### Crystals that contain copper: density and Fermi velocity

For 12 crystals that contain copper we list here the density and Fermi velocity, which were obtained from calculations with optB88-vdW, carried out in SIESTA.

```
crystal            density (g/cm³)  mean Fermi velocity (×10⁵ m/s)
ZnCu (CsCl type)               8.3                          13.798
MgCu (CsCl type)               4.7                          11.841
AlCuAg (P3m1)                  7.1                           9.699
Cu2Pt (CdI2 type)             13.3                           8.435
Al2CuIr (Heusler)              9.4                           8.281
SrCuO2 (P4/mmm)                5.6                           6.454
NiCu2Ag (I4/mmm)               9.3                           5.710
TiAlCu2 (Heusler)              6.2                           4.929
TiAlCu2 (P4mm)                 6.0                           3.813
NiCu (R-3m)                    9.0                           3.415
NiCu2Pt (I4/mmm)              12.5                           3.137
TiCoCu2 (P4mm)                 7.7                           2.658
```

The highest density in the table belongs to Cu2Pt and the lowest to MgCu, the two values being 13.3 g/cm³ and 4.7 g/cm³. No clear connection between the density and the Fermi velocity can be made out in this table. A mean density of 10.3 g/cm³ is found for the 3 crystals that contain nickel, and of 7.6 g/cm³ for the rest.